## Point defects in crystals that contain hydrogen: calculated change in volume per atom and distance to the site's neighbours

We report the change in volume per atom and distance to the site's neighbours of 9 point defects in crystals that contain hydrogen. Each value was calculated with PBE, as implemented in SIESTA.

```
crystal	crystal structure	defect	change in volume (%)	mean distance to neighbours (Å)
NaHF2	R-3m	Ca-doped, cell of 32 atoms	5.2	2.309
RbLi2H3	P-3m1	25% Mg	4.0	2.232
InHF2	P4/mmm	Zr-doped, cell of 32 atoms	3.4	1.985
MoH	P4_2/mmc	6.25% F	3.1	2.188
RbNaH2	P4/mmm	Cs-doped, cell of 32 atoms	2.2	2.907
Li2PtH4	I4/mmm	Ag-doped, cell of 28 atoms	0.0	1.728
InH2F	P4/mmm	Cd-doped, cell of 32 atoms	-0.7	1.917
LiH	rock salt	12.5% Ni	-5.8	1.764
CsAlH4	Pnma	Co-doped, cell of 24 atoms	-16.0	1.543
```

The distance to the site's neighbours spans from 1.543 Å for Co-doped CsAlH4 to 2.907 Å for Cs-doped RbNaH2. The distance to the site's neighbours mostly increases together with the change in volume per atom. RbLi2H3 with 25% Mg departs from this trend. Its change in volume per atom is larger than that of Cs-doped RbNaH2 (4.0 % against 2.2 %), yet its distance to the site's neighbours is smaller (2.232 Å against 2.907 Å).